Calculated outward shift of the neighbours, maximum shift of a host atom and defect formation energy of point defects in crystals that contain hafnium

Here are 11 point defects in crystals that contain hafnium with their outward shift of the neighbours, maximum shift of a host atom and defect formation energy. Every value comes from a PET-MAD-S 1.6+D3(BJ) calculation run in UPET 0.3.1.

| crystal | crystal structure | defect | mean outward shift of neighbours (Å) | max. shift of a host atom (Å) | defect formation energy (eV) |
|---|---|---|---|---|---|
| HfSn3SeS7 | P3m1 | S vacancy (site 3 of 7), cell of 35 atoms | 0.077 | 0.64 | 1.92 |
| Hf3N4 | I-43d | Hf vacancy, cell of 27 atoms | 0.282 | 0.54 | 3.09 |
| Zr2HfS6 | P-3m1 | Hf-on-Zr antisite, cell of 36 atoms | -0.018 | 0.02 | -0.03 |
| ZrHf3Se2S6 | Cm | S-on-Se antisite (site 2 of 2), cell of 24 atoms | -0.024 | 0.03 | -0.54 |
| HfSnSe2S2 | P2/m | S-on-Sn antisite, cell of 24 atoms | -0.019 | 0.18 | 2.85 |
| ZrHf2Se3S3 | P3m1 | Hf-on-Zr antisite, cell of 36 atoms | -0.019 | 0.03 | 0.01 |
| HfSeS | P3m1 | S-on-Se antisite, +1% biaxial strain in the (0001) plane, cell of 27 atoms | -0.019 | 0.02 | -0.53 |
| Hf4TiSe10 | P-3m1 | Se vacancy (site 5 of 5), cell of 44 atoms | 0.262 | 0.29 | 3.77 |
| HfTiO4 | I-4m2 | Hf-on-Ti antisite, −1.6% biaxial strain in the (001) plane, cell of 30 atoms | 0.092 | 0.19 | -1.18 |
| Hf2SnSe3S3 | P3m1 | Se-on-S antisite (site 1 of 3), cell of 63 atoms | 0.036 | 0.04 | 0.53 |
| HfPtSi | Pnma | Pt-on-Si antisite, cell of 24 atoms | 0.043 | 0.23 | 0.71 |

No crystal in the table exceeds the defect formation energy of the Se vacancy in Hf4TiSe10, at 3.77 eV, and none falls below that of the Hf-on-Ti antisite in HfTiO4, at -1.18 eV. Look down the table and a trend appears: crystals whose defect formation energy is higher usually have a maximum shift of a host atom that is larger. Compare the Hf-on-Zr antisite in ZrHf2Se3S3 with the Hf-on-Ti antisite in HfTiO4. The Hf-on-Zr antisite in ZrHf2Se3S3 has a higher defect formation energy, 0.01 eV against -1.18 eV, and still its maximum shift of a host atom, at 0.03 Å, is smaller than that of the Hf-on-Ti antisite in HfTiO4, at 0.19 Å.

All defects are taken as neutral. Their energies assume that atoms are exchanged with the pure elements.